Given below are mean nearest-neighbour distance and minimum direct gap of 21 crystals that contain indium, as calculated with PBEsol using ABINIT.

| crystal | mean nearest-neighbour distance (Å) | minimum direct gap (eV) |
|---|---|---|
| Ga3InP4 (P-4m2) | 2.39 | 1.3 |
| InP (wurtzite) | 2.54 | 0.6 |
| InAlN2 (Pmc2_1) | 1.96 | 1.4 |
| AlIn2As2P (I-4m2) | 2.51 | 0.6 |
| GaInAsP (Pm) | 2.45 | 0.2 |
| Al2InAsP2 (P3m1) | 2.43 | 1.1 |
| Al2Ga3InP6 (P-4m2) | 2.38 | 1.3 |
| Y2In3N5 (Immm) | 2.34 | 0.4 |
| GaInCu2O4 (P-3m1) | 1.90 | 0.9 |
| ScGaIn2N4 (R-3m) | 2.23 | 1.3 |
| LiInO2 (I4_1/amd) | 2.17 | 2.5 |
| Zn2Al3InO8 (R-3m) | 1.94 | 3.0 |
| Al2GaInSbAs3 (Amm2) | 2.50 | 0.4 |
| AlIn2Sb2P (I-4m2) | 2.63 | 0.2 |
| AlIn3As2P2 (R3m) | 2.51 | 0.4 |
| Al2InP2N (Imm2) | 2.10 | 0.9 |
| BaInAs (P3m1) | 2.96 | 0.8 |
| Al2GaInO6 (P-3m1) | 1.91 | 2.8 |
| Al3InAs4 (R3m) | 2.47 | 0.9 |
| GaInO3 (R3c) | 1.98 | 1.8 |
| Sc2GaInO6 (P-3m1) | 2.06 | 2.2 |

A tendency is seen: as the mean nearest-neighbour distance rises, the minimum direct gap mostly falls. Against this trend, the minimum direct gap of LiInO2 (2.5 eV) is larger than that of GaInCu2O4 (0.9 eV), even though the mean nearest-neighbour distance of LiInO2 (2.17 Å) is larger than that of GaInCu2O4 (1.90 Å). At 2.96 Å, the mean nearest-neighbour distance of BaInAs is the largest in the table. The smallest is that of GaInCu2O4, at 1.90 Å.

Calculations like these leave open whether all of the crystals can be made. Some of them are only known on paper.